A comparison of densities of states near the Fermi level across crystals of space group Pmc2_1

Calculations with LDA, performed in VASP 6.6.1, provide the densities of states near the Fermi level of the 6 crystals of space group Pmc2_1 gathered in the following table. The crystal structures entering these calculations had been relaxed with r2SCAN in a prior step. The mean atomic mass is not a result of the calculations but follows directly from the chemical formula.

```
crystal   DOS within 0.2 eV of the Fermi level (states/eV per atom)  mean atomic mass (u)
GaInSbN                                                        0.12                  80.1
Pd2SiGe                                                        0.25                  78.4
InBPN                                                          0.09                  42.7
CoNiGe2                                                        0.35                  65.7
CoNiSiGe                                                       0.33                  54.6
CoPtSiGe                                                       0.25                  88.7
```

The density of states near the Fermi level ranges from 0.09 states/eV per atom for InBPN to 0.35 states/eV per atom for CoNiGe2. Within this table, the mean atomic mass and the density of states near the Fermi level show no clear relation to each other. The 3 crystals that contain cobalt have a mean density of states near the Fermi level of 0.31 states/eV per atom, compared with 0.15 states/eV per atom for the rest.